Results: band gap, electron affinity and ionisation energy for films that contain oxygen

This table holds the band gap, electron affinity and ionisation energy of 10 films that contain oxygen, calculated with LDA in SIESTA. The structures were relaxed beforehand with PBEsol, not with the method used here.

```
crystal        crystal structure    film  band gap (eV)  electron affinity (eV)  ionisation energy (eV)
MgGeO3(0001)                 R-3   4.6 Å           3.50                   1.633                     5.1
ZrO2(100)               P4_2/nmc   5.4 Å           2.52                   2.399                     4.9
ZrTiO4(001)                 P2/c   5.1 Å           2.55                   3.395                     5.9
TaAlO4(100)                 C2/m  17.4 Å           3.61                   4.192                     7.8
ScInO3(100)                 C2/m  23.0 Å           2.02                   4.307                     6.3
TaNO(110)                   C2/m   7.4 Å           2.32                   4.327                     6.6
SiGeN2O(010)                  Cc  11.3 Å           2.43                   4.369                     6.8
Sr2ScVO6(100)               I4/m  11.1 Å           1.67                   4.441                     6.1
GeO2(101)                 rutile   7.3 Å           1.59                   5.860                     7.4
MgTa2O6(001)            P4_2/mnm   4.6 Å           1.48                   6.018                     7.5
```

Sorting by electron affinity roughly reverses the order by band gap, since larger electron affinities tend to come with smaller band gaps. I note TaAlO4(100) against ZrO2(100) as an exception: the electron affinity is 4.192 eV vs. 2.399 eV, so the electron affinity of TaAlO4(100) is larger, while its band gap, 3.61 eV, is larger than the 2.52 eV I get for ZrO2(100). I get the largest band gap for TaAlO4(100), at 3.61 eV, and the smallest band gap for MgTa2O6(001), at 1.48 eV.